# Crystals with the bcc structure: lattice parameter a and density

This table covers 13 crystals with the bcc structure. It shows lattice parameter a and density. Each value is a BLYP result from VASP. Volumes from BLYP are usually slightly larger than measured ones. So the densities come out slightly too low.

| crystal | a (Å) | density (g/cm³) |
|---|---|---|
| Li | 3.42 | 0.6 |
| Na | 4.20 | 1.0 |
| Cs | 6.30 | 1.8 |
| Be | 2.50 | 1.9 |
| C | 2.47 | 2.7 |
| Eu | 4.45 | 5.7 |
| Ni | 2.84 | 8.5 |
| Rh | 3.13 | 11.1 |
| Hf | 3.58 | 12.9 |
| Ta | 3.35 | 16.0 |
| Au | 3.39 | 16.8 |
| W | 3.23 | 18.2 |
| Pt | 3.22 | 19.4 |

Compare the two ends. Cs shows the largest lattice parameter a, 6.30 Å. C shows the smallest lattice parameter a, 2.47 Å. No clear link between density and lattice parameter a appears here.